The mean nearest-neighbour distance and electron affinity of 8 films that contain oxygen were calculated with PBEsol, using VASP, and are given in the table.

| crystal | crystal structure | film | mean nearest-neighbour distance (Å) | electron affinity (eV) |
|---|---|---|---|---|
| NaClO3(001) | P2_1/m | 12.4 Å | 1.70 | 1.744 |
| TiO2(001) | Pnma | 13.5 Å | 1.83 | 4.004 |
| CdAs2O6(11-20) | P-31m | 7.3 Å | 1.84 | 6.091 |
| ZnWO4(010) | P2/c | 11.4 Å | 1.87 | 4.204 |
| MgO(11-20) | wurtzite | 8.3 Å | 1.93 | 2.584 |
| Hf2In2O7(010) | C2/m | 9.0 Å | 1.98 | 4.347 |
| Li8Ag2O5(111) | – | 13 Å, Ag at the surface | 2.01 | 4.593 |
| BaSrPdO3(001) | – | 13 Å, Ba at the surface | 2.20 | 2.063 |

In this set, mean nearest-neighbour distance does not follow electron affinity in any clear way. Mean nearest-neighbour distance spans from 1.70 Å for NaClO3(001) to 2.20 Å for BaSrPdO3(001).